## Minimum optical phonon frequency, formation energy and bulk modulus of crystals of three elements

Calculated values of minimum optical phonon frequency, formation energy and bulk modulus are given for 8 crystals of three elements. The calculations used PET-OMat-S+D3(BJ) in UPET 0.3.1.

| crystal | min. optical phonon at Γ (cm⁻¹) | formation energy (eV/atom) | bulk modulus (GPa) |
|---|---|---|---|
| Ge5SnN8 (R-3m) | 123.31 | -0.0718 | 204.8 |
| CdPbTe2 (R3m) | 19.22 | -0.1398 | 17.1 |
| IrSbTe (Pca2_1) | 91.20 | -0.4543 | 138.6 |
| Mg2PCl (R3m) | 64.24 | -0.9121 | 35.6 |
| ScInN2 (C2/m) | 116.32 | -0.9775 | 183.5 |
| TiPbI6 (R3) | 27.78 | -0.9952 | 11.9 |
| Hf3Si3N8 (R-3m) | 107.75 | -1.2101 | 232.0 |
| Sr3NCl3 (Pm-3m) | -108.51 | -2.0039 | 45.3 |

The minimum optical phonon frequency and the bulk modulus broadly move together: crystals with a higher minimum optical phonon frequency generally have a higher bulk modulus. TiPbI6 and Sr3NCl3 run against this: TiPbI6 has the higher minimum optical phonon frequency (27.78 cm⁻¹ against -108.51 cm⁻¹), yet its bulk modulus is lower, 11.9 GPa against 45.3 GPa. Ge5SnN8 has the highest minimum optical phonon frequency (123.31 cm⁻¹), while Sr3NCl3 has the lowest minimum optical phonon frequency (-108.51 cm⁻¹). Phonon frequencies listed as negative are imaginary. Where they occur, the structure is not stable in this form.